For this comparison I took 14 crystals of four elements and calculated their formation energies with PBEsol, using GPAW. The mean atomic mass is not a result of the calculations. I read it off the formula.

| crystal | structure | mean atomic mass (u) | formation energy (eV/atom) |
|---|---|---|---|
| V3Mn3SnPb | P-6m2 | 80.44 | 0.1156 |
| ZrHfAlFe | F-43m | 88.14 | −0.0165 |
| Al2CuPt2Ir | P-4m2 | 116.65 | −0.2328 |
| Sn3TeSe4S | Cm | 92.41 | −0.3128 |
| SiSn3Se4S4 | P1 | 69.03 | −0.3714 |
| CoNi3SiGe3 | Pm | 60.12 | −0.4253 |
| MgCd2TeSe2 | P3m1 | 89.11 | −0.6538 |
| YGaH2S2 | Pmm2 | 37.46 | −0.6635 |
| Cu2WSnO6 | R-3 | 52.56 | −1.3913 |
| CaRu2PbO6 | I-42m | 54.54 | −1.4252 |
| CaSn2PbO6 | P4mm | 58.07 | −1.8245 |
| MgTi4NiO8 | F-43m | 28.75 | −2.6540 |
| SrSc2ZrO6 | P4/mmm | 36.48 | −2.9598 |
| Sr2ScNbO6 | I4/m | 40.91 | −3.2257 |

I see a general tendency for the formation energy to be higher when the mean atomic mass is higher. It is a tendency, not a law. The rule does not hold for Sn3TeSe4S compared with V3Mn3SnPb. Its mean atomic mass is higher (92.41 u versus 80.44 u), but its formation energy is lower (−0.3128 eV/atom versus 0.1156 eV/atom).